Table of crystals of two elements with density and shortest interatomic distance

The following table holds density and shortest interatomic distance of 16 crystals of two elements, as computed with PBE+D3(BJ) in the unnamed plane-wave code. Unlike the other columns, the mean atomic mass is read off the formula rather than computed.

```
crystal     structure  density (g/cm³)  shortest distance (Å)  mean atomic mass (u)
SiO2        CdI2 type              3.5                   1.80                    20
MgH2       CdCl2 type              1.4                   1.96                     9
TaO2        CdI2 type              9.3                   2.08                    71
W2N            P4/mmm             17.4                   2.08                   127
WS2               R3m              7.9                   2.41                    83
CrCl2      CdCl2 type              3.2                   2.49                    41
PtSe2       CdI2 type              9.9                   2.53                   118
ZrS2        CdI2 type              3.9                   2.56                    52
SnS2     2H-MoS2 type              4.6                   2.63                    61
GaAs        rock salt              6.4                   2.66                    72
InSe            P-6m2              5.5                   2.66                    97
InSe         P6_3/mmc              5.5                   2.66                    97
Na2S            P-3m1              1.9                   2.71                    26
CdI2        CdI2 type              5.7                   3.00                   122
AgI         rock salt              7.1                   3.02                   117
LaI3             Cmcm              5.7                   3.18                   130
```

Among these crystals, W2N shows the highest density (17.4 g/cm³), while MgH2 shows the lowest (1.4 g/cm³). The table shows the mean atomic mass mostly following the density: higher density, higher mean atomic mass. TaO2 and CdI2 do not fit the tendency. With the higher density (9.3 g/cm³ against 5.7 g/cm³), TaO2 still has the lower mean atomic mass (71 u against 122 u). The comparison of CdI2 and TaO2 follows from the volumes. The atoms of CdI2 occupy 35.5 Å³ each, those of TaO2 only 12.6 Å³. With density given by mean atomic mass over volume per atom, CdI2 ends up less dense even though its atoms are heavier. The comparison of WS2 with LaI3 yields a further exception. Here WS2 shows the higher density, 7.9 g/cm³ against 5.7 g/cm³ for LaI3, and still its mean atomic mass is lower, namely 83 u rather than 130 u. LaI3 is the less dense of the two although its atoms are heavier. They take up more room, 38.0 Å³ per atom against 17.4 Å³ for WS2, and since density is the mean atomic mass over the volume per atom, that accounts for it.